## Crystals of space group C2 and their calculated band gaps

The following table presents calculated values of the band gaps for 7 crystals of space group C2. The calculations were performed in CP2K 2026.2 with PBE+D3(BJ). Structural relaxation had been carried out beforehand with PBE, and the resulting structures were used without further change. The column for the mean atomic mass is derived from the formula of each crystal rather than from the calculations. As is common for PBE+D3(BJ), the calculated band gaps are typically smaller than the measured values.

```
crystal,band gap (eV),mean atomic mass (u)
Si3GeO8,4.4,23.7
Si2SnCO8,2.9,26.2
Li4AlGa2InO8,2.8,27.3
SiGe7Sn2C10,1.5,44.7
Al3In2As5,0.8,68.5
Au9HgSn2,0.0,184.2
CuAuSn4Bi4,0.0,157.1
```

The band gap and the mean atomic mass tend to move in opposite directions: crystals with a larger band gap mostly show a lower mean atomic mass. Separating the 3 crystals that contain oxygen from the remainder gives mean values of the band gap of 3.4 eV and 0.6 eV, respectively.